# Outward shift of the neighbours, maximum shift of a host atom, maximum atomic spin moment and defect formation energy computed for a set of point defects in crystals that contain gold

Using PBE in the unnamed code, we computed the outward shift of the neighbours, maximum shift of a host atom, maximum atomic spin moment and defect formation energy of 6 point defects in crystals that contain gold. The table summarizes these results.

| crystal | crystal structure | defect | mean outward shift of neighbours (Å) | max. shift of a host atom (Å) | max. spin moment of an atom (μB) | defect formation energy (eV) |
|---|---|---|---|---|---|---|
| LiAuS | Fddd | S-on-Au antisite, cell of 24 atoms | 0.2 | 1.1 | 0.2 | 1.28 |
| Ti6AgAu | Fm-3m | Ag-on-Ti antisite, cell of 32 atoms | 0.0 | 0.0 | 0.2 | 0.23 |
| Na6CuAuO4 | Cmmm | Cu vacancy, cell of 47 atoms | 0.2 | 0.2 | 0.3 | 2.53 |
| NiAu | R-3m | Ni vacancy, cell of 31 atoms | 0.0 | 0.2 | 0.6 | 0.82 |
| Fe2Ni2CuAu | Pm | Cu-on-Ni antisite (next to 2 Au, 1 Cu, 3 Fe and 6 Ni), cell of 36 atoms | 0.0 | 0.0 | 2.7 | 0.19 |
| MnAu2 | I4/mmm | Au vacancy, cell of 26 atoms | -0.1 | 0.2 | 3.9 | 0.92 |

A higher defect formation energy usually goes with a larger maximum shift of a host atom in this set. Compare the Cu vacancy in Na6CuAuO4 with the S-on-Au antisite in LiAuS. The defect formation energy is higher for the Cu vacancy in Na6CuAuO4 (2.53 eV against 1.28 eV). The maximum shift of a host atom is smaller for the Cu vacancy in Na6CuAuO4 (0.2 Å against 1.1 Å). Among these crystals, the defect formation energy is highest for the Cu vacancy in Na6CuAuO4 (2.53 eV). It is lowest for the Cu-on-Ni antisite in Fe2Ni2CuAu (0.19 eV). The defects are neutral. Their energies refer to atoms exchanged with the pure elements.